Density and mean nearest-neighbour distance for a set of crystals of space group Immm that contain ruthenium

This table contains 10 crystals of space group Immm that contain ruthenium. Their density and mean nearest-neighbour distance were computed with PET-OMat-S in UPET 0.3.1. The column of mean atomic mass is taken from the formulae and does not depend on the calculations.

| crystal | density (g/cm³) | mean atomic mass (u) | mean nearest-neighbour distance (Å) |
|---|---|---|---|
| PtRu3 | 13.97 | 124.57 | 2.5827 |
| Co2RuSi6 | 5.19 | 43.05 | 2.3531 |
| Mg3RuC4 | 4.12 | 27.75 | 1.8217 |
| Ru2MoSi6 | 6.39 | 51.84 | 2.5075 |
| NiRu2 | 11.24 | 86.94 | 2.6073 |
| Ni3Ru2Si10 | 5.19 | 43.94 | 2.3685 |
| Pt2Ru | 18.20 | 163.74 | 2.7220 |
| CoRu2Si6 | 5.58 | 47.73 | 2.3300 |
| Hf2NiRu | 12.92 | 129.19 | 2.7561 |
| NiRu3 | 11.33 | 90.48 | 2.4636 |

- With 2.7561 Å, the mean nearest-neighbour distance of Hf2NiRu is the largest in the table. That of Mg3RuC4, 1.8217 Å, is the smallest.
- A general tendency is observed for the mean atomic mass and the mean nearest-neighbour distance to rise together.
- An exception is formed by PtRu3 and NiRu2: PtRu3 has the higher mean atomic mass (124.57 u against 86.94 u), yet its mean nearest-neighbour distance is smaller (2.5827 Å against 2.6073 Å).